The table gives minimum optical phonon frequency and density for 15 crystals of three elements, calculated with SevenNet-l3i5 in SevenNet 0.13.0.

| crystal | structure | min. optical phonon at Γ (cm⁻¹) | density (g/cm³) |
|---|---|---|---|
| Sr4Bi2O | I4/mmm | -115.42 | 5.74 |
| TaVO4 | P-4m2 | -111.04 | 8.03 |
| Fe3Co3Pt2 | P-4m2 | -58.76 | 12.28 |
| Pd4GePb | P-6m2 | 12.22 | 11.52 |
| Ga4AgPt | P4/mmm | 12.64 | 8.18 |
| Fe2RuPb | Heusler | 27.39 | 11.33 |
| GaBiO3 | C2/m | 42.48 | 7.85 |
| Ga5As2P3 | R3m | 45.33 | 4.49 |
| Ga3In2P5 | R3m | 46.25 | 4.28 |
| Cu3Pd3Sn2 | Pmm2 | 56.44 | 9.93 |
| BiAsO4 | Cmmm | 63.34 | 7.31 |
| Hf3WO8 | Immm | 63.79 | 9.23 |
| Ta2CrC3 | C2/m | 67.76 | 11.89 |
| Mn3Ni3Ge2 | R-3m | 92.54 | 8.80 |
| NiRuGe2 | Pmn2_1 | 94.37 | 8.74 |

The highest minimum optical phonon frequency is that of NiRuGe2, at 94.37 cm⁻¹, and the lowest is that of Sr4Bi2O, at -115.42 cm⁻¹. No clear link between minimum optical phonon frequency and density appears here.

Phonon frequencies below zero in the table are imaginary ones. Their presence means the structure does not hold in this form.